For each of 12 films with (001) faces, the table gives surface energy and mean nearest-neighbour distance. Values are results of PBEsol calculations carried out with VASP 6.6.1.

| crystal | crystal structure | film | surface energy (J/m²) | mean nearest-neighbour distance (Å) |
|---|---|---|---|---|
| FeMoSi2(001) | P2_1 | 14.0 Å | 2.7 | 2.35 |
| Co3Pd2(001) | C2/m | 4.1 Å | 2.3 | 2.40 |
| ZrHfO4(001) | P2_1 | 15.6 Å | 2.2 | 2.05 |
| TaNO(001) | P2_1/c | 10.2 Å | 1.9 | 1.97 |
| ZrTi4N5(001) | I4/m | 4.3 Å | 1.5 | 2.07 |
| AuO2(001) | I4_1/amd | 11.8 Å | 1.5 | 2.06 |
| Al3Cu2(001) | Immm | 20.8 Å | 1.0 | 2.63 |
| AgO(001) | I4_1/a | 6.9 Å | 0.8 | 2.08 |
| Cd2P3I(001) | C2/c | 14.7 Å | 0.7 | 2.46 |
| LuBi(001) | rock salt | 9.2 Å | 0.6 | 3.01 |
| TiTe2(001) | Fd-3m | 10.8 Å | 0.4 | 2.68 |
| KF(001) | rock salt | 21.2 Å | 0.2 | 2.64 |

LuBi(001) has the largest mean nearest-neighbour distance in this set (3.01 Å). The smallest value is that of TaNO(001) (1.97 Å). There is a tendency for the surface energy to be lower in crystals whose mean nearest-neighbour distance is larger, with some exceptions.

A counterexample is Co3Pd2(001) against AuO2(001): its mean nearest-neighbour distance is larger (2.40 Å against 2.06 Å), but its surface energy of 2.3 J/m² is higher than the 1.5 J/m² of AuO2(001). The mean nearest-neighbour distance of ZrHfO4(001) (2.05 Å) is close to that of AgO(001) (2.08 Å), while their surface energies differ markedly: 2.2 J/m² against 0.8 J/m².